Minimum direct gaps of crystals with the wurtzite structure

Using GPAW 26.7.0 with MS2, we computed the minimum direct gaps of 6 crystals with the wurtzite structure. The results are listed in the table. Before these calculations, all structures had been relaxed with r2SCAN. The mean atomic mass in the table was not a result of the calculations but followed directly from the formula of each crystal.

| crystal | mean atomic mass (u) | minimum direct gap (eV) |
|---|---|---|
| GaSb | 95.7 | 0.302 |
| SiSn | 73.4 | 0.643 |
| CdSe | 95.7 | 0.954 |
| SiGe | 50.4 | 1.025 |
| ZnS | 48.7 | 2.574 |
| AlP | 29.0 | 3.048 |

Of all the crystals in the table, AlP had the largest minimum direct gap (3.048 eV), and GaSb had the smallest minimum direct gap (0.302 eV). I found that a higher mean atomic mass usually went together with a smaller minimum direct gap. CdSe and SiSn went against this. With 95.7 u, CdSe had a higher mean atomic mass than SiSn, which had 73.4 u. Even so, the minimum direct gap of CdSe, 0.954 eV, was larger than that of SiSn, 0.643 eV.